Values of outward shift of the neighbours and maximum shift of a host atom in point defects in crystals that contain tin

For 17 point defects in crystals that contain tin, the table reports the outward shift of the neighbours and maximum shift of a host atom as calculated with rigid-ion Morse in LAMMPS.

```json
[
  {"crystal": "Si2SnO6", "crystal structure": "C2", "defect": "Si-on-Sn antisite, cell of 36 atoms", "mean outward shift of neighbours (Å)": -0.296, "max. shift of a host atom (Å)": 0.45},
  {"crystal": "Si3SnO8", "crystal structure": "C2", "defect": "Sn-on-Si antisite (site 1 of 2), cell of 24 atoms", "mean outward shift of neighbours (Å)": 0.278, "max. shift of a host atom (Å)": 0.35},
  {"crystal": "SiGeSn2O8", "crystal structure": "Cmm2", "defect": "Si-on-Sn antisite (site 2 of 2), cell of 24 atoms", "mean outward shift of neighbours (Å)": -0.124, "max. shift of a host atom (Å)": 0.19},
  {"crystal": "Zn2GeSnO6", "crystal structure": "R3", "defect": "Ge-on-Sn antisite, cell of 40 atoms", "mean outward shift of neighbours (Å)": -0.117, "max. shift of a host atom (Å)": 0.18},
  {"crystal": "SnSiO4", "crystal structure": "Cmmm", "defect": "Sn-on-Si antisite, cell of 24 atoms", "mean outward shift of neighbours (Å)": 0.126, "max. shift of a host atom (Å)": 0.15},
  {"crystal": "Mg2GeSnO6", "crystal structure": "R3", "defect": "Sn-on-Ge antisite, cell of 40 atoms", "mean outward shift of neighbours (Å)": 0.115, "max. shift of a host atom (Å)": 0.15},
  {"crystal": "GeSnO4", "crystal structure": "Cmmm", "defect": "Ge-on-Sn antisite, cell of 24 atoms", "mean outward shift of neighbours (Å)": -0.097, "max. shift of a host atom (Å)": 0.12},
  {"crystal": "GeSn3O8", "crystal structure": "Cmmm", "defect": "Ge-on-Sn antisite (site 1 of 2), cell of 48 atoms", "mean outward shift of neighbours (Å)": -0.108, "max. shift of a host atom (Å)": 0.12},
  {"crystal": "Ge3SnO8", "crystal structure": "Cmmm", "defect": "Sn-on-Ge antisite (site 1 of 2), cell of 24 atoms", "mean outward shift of neighbours (Å)": 0.094, "max. shift of a host atom (Å)": 0.11},
  {"crystal": "TiGe2SnO8", "crystal structure": "Cmmm", "defect": "Sn-on-Ge antisite, cell of 24 atoms", "mean outward shift of neighbours (Å)": 0.095, "max. shift of a host atom (Å)": 0.11},
  {"crystal": "SiGe2SnO8", "crystal structure": "Cmm2", "defect": "Sn-on-Ge antisite (site 2 of 2), cell of 24 atoms", "mean outward shift of neighbours (Å)": 0.092, "max. shift of a host atom (Å)": 0.11},
  {"crystal": "Ba2TiSnO6", "crystal structure": "Fm-3m", "defect": "Sn-on-Ti antisite, cell of 40 atoms", "mean outward shift of neighbours (Å)": 0.051, "max. shift of a host atom (Å)": 0.05},
  {"crystal": "Si2GeSnO8", "crystal structure": "Cmmm", "defect": "Ge-on-Si antisite, cell of 24 atoms", "mean outward shift of neighbours (Å)": 0.035, "max. shift of a host atom (Å)": 0.05},
  {"crystal": "Ba3ZrSn2O9", "crystal structure": "P4/mmm", "defect": "Zr-on-Sn antisite, cell of 30 atoms", "mean outward shift of neighbours (Å)": 0.027, "max. shift of a host atom (Å)": 0.04},
  {"crystal": "Ba2ZrSnO6", "crystal structure": "Fm-3m", "defect": "Sn-on-Zr antisite, cell of 40 atoms", "mean outward shift of neighbours (Å)": -0.026, "max. shift of a host atom (Å)": 0.03},
  {"crystal": "MgZnSnO4", "crystal structure": "Imma", "defect": "Zn-on-Mg antisite, cell of 28 atoms", "mean outward shift of neighbours (Å)": -0.019, "max. shift of a host atom (Å)": 0.02},
  {"crystal": "MgZnSn2O6", "crystal structure": "R3", "defect": "Mg-on-Zn antisite, cell of 40 atoms", "mean outward shift of neighbours (Å)": 0.019, "max. shift of a host atom (Å)": 0.02}
]
```

Among the crystals that contain silicon, 6 in number, the maximum shift of a host atom averages 0.22 Å. Among the rest it averages 0.09 Å. No clear pattern connects the maximum shifts of a host atom in this table with the outward shifts of the neighbours.